The table below gathers 12 crystals of two elements and gives their minimum optical phonon frequency, maximum zone-centre phonon frequency without LO shift and density of states near the Fermi level, all calculated with PBE in VASP.

```
crystal,min. optical phonon at Γ (cm⁻¹),"max. phonon at Γ, no LO shift (cm⁻¹)",DOS within 0.2 eV of the Fermi level (states/eV per atom)
LaBi3 (Cu3Au type),68.0,92.99,0.585
AgMo3 (Cmmm),23.0,242.99,0.691
Ti3Mo (Fm-3m),102.2,239.69,1.736
Ir3Si (Cu3Au type),55.1,202.44,0.978
PtTe2 (CdI2 type),102.0,162.07,0.421
NbP (WC type),324.6,359.37,0.269
TiCu (NiAs type),122.2,309.03,1.506
NaIn (Fd-3m),90.4,161.99,0.270
Mg7Mn (Fm-3m),106.4,277.22,0.679
Mo3Si (Fm-3m),159.3,287.09,0.733
Al2Ge (CdI2 type),66.0,279.48,0.424
Al4In (I4/mmm),28.7,284.56,0.436
```

Of all the crystals listed, Ti3Mo has the highest density of states near the Fermi level, namely 1.736 states/eV per atom, and NbP the lowest, namely 0.269 states/eV per atom. The density of states near the Fermi level and the maximum zone-centre phonon frequency without LO shift show no clear connection in this table.